This table covers 16 crystals that contain tin and gives maximum zone-centre phonon frequency without LO shift, density and mean nearest-neighbour distance for each. The values come from rigid-ion Morse calculations run in LAMMPS 22 Jul 2025.

| crystal | max. phonon at Γ, no LO shift (cm⁻¹) | density (g/cm³) | mean nearest-neighbour distance (Å) |
|---|---|---|---|
| Si3SnO8 (P3) | 1082.2 | 2.48 | 1.631 |
| SnSiO4 (P-3m1) | 1099.9 | 2.62 | 1.732 |
| Ge2SnO6 (C2/c) | 1026.3 | 4.85 | 1.743 |
| Si3SnO8 (Pmmm) | 1011.7 | 4.97 | 1.825 |
| SiGeSn2O8 (P2/m) | 927.8 | 6.23 | 1.877 |
| SnO2 (P6_222) | 901.8 | 3.47 | 1.916 |
| TiGe2SnO8 (Cmm2) | 927.0 | 5.93 | 1.919 |
| Mg4TiSnO8 (F-43m) | 848.0 | 4.14 | 1.923 |
| SrAl2SnO6 (R32) | 877.3 | 5.63 | 1.967 |
| MgZnSn2O6 (Cm) | 762.5 | 5.86 | 1.994 |
| MgSnO3 (R3c) | 795.1 | 5.65 | 2.028 |
| MgZnSn2O6 (Pmc2_1) | 785.4 | 6.38 | 2.028 |
| Mg2TiSnO6 (P4/mmm) | 867.2 | 4.33 | 2.074 |
| BaCaSn2O6 (Amm2) | 785.6 | 6.28 | 2.173 |
| Sr3ZrSn2O9 (Cmmm) | 932.8 | 5.91 | 2.203 |
| Ba2ZrSnO6 (Fm-3m) | 875.1 | 6.70 | 2.240 |

Where the mean nearest-neighbour distance is larger, the maximum zone-centre phonon frequency without LO shift is mostly lower. Sr3ZrSn2O9 and Mg4TiSnO8 go against this. Sr3ZrSn2O9 has the larger mean nearest-neighbour distance (2.203 Å against 1.923 Å) but the higher maximum zone-centre phonon frequency without LO shift (932.8 cm⁻¹ against 848.0 cm⁻¹). A further exception: Ba2ZrSnO6 has a larger mean nearest-neighbour distance than MgZnSn2O6 (Cm) (2.240 Å vs. 1.994 Å), but its maximum zone-centre phonon frequency without LO shift is higher (875.1 cm⁻¹ vs. 762.5 cm⁻¹).